Collected below are 10 crystals of space group I4/mmm and their density, mean nearest-neighbour distance and density of states near the Fermi level, each value the result of a HISS calculation in the unnamed code.

<table>
<tr><th>crystal</th><th>density (g/cm³)</th><th>mean nearest-neighbour distance (Å)</th><th>DOS within 0.2 eV of the Fermi level (states/eV per atom)</th></tr>
<tr><td>Zr3C2N</td><td>6.9</td><td>2.31</td><td>0.16</td></tr>
<tr><td>Ti3C2N</td><td>5.2</td><td>2.12</td><td>0.17</td></tr>
<tr><td>CuAg2</td><td>9.7</td><td>2.75</td><td>0.22</td></tr>
<tr><td>LiAu8</td><td>17.1</td><td>2.85</td><td>0.23</td></tr>
<tr><td>LiPt8</td><td>19.9</td><td>2.68</td><td>0.54</td></tr>
<tr><td>AgPt2</td><td>17.4</td><td>2.74</td><td>0.57</td></tr>
<tr><td>AgPd3</td><td>11.4</td><td>2.75</td><td>0.60</td></tr>
<tr><td>Zr3In</td><td>7.1</td><td>3.08</td><td>0.62</td></tr>
<tr><td>MgZr3</td><td>5.4</td><td>3.14</td><td>0.64</td></tr>
<tr><td>Ti6Ta</td><td>6.4</td><td>2.79</td><td>1.12</td></tr>
</table>

MgZr3 tops the list for mean nearest-neighbour distance with 3.14 Å, while Ti3C2N comes last with 2.12 Å. As a rule, mean nearest-neighbour distance and density of states near the Fermi level rise together in this table. The tendency has exceptions, among them LiAu8 and AgPd3. Although the mean nearest-neighbour distance of LiAu8 is larger, at 2.85 Å against 2.75 Å, its density of states near the Fermi level is lower: 0.23 states/eV per atom against 0.60 states/eV per atom. In mean nearest-neighbour distance, CuAg2 and Ti6Ta hardly differ (2.75 Å and 2.79 Å), yet the density of states near the Fermi level of CuAg2 is 0.22 states/eV per atom while that of Ti6Ta is 1.12 states/eV per atom.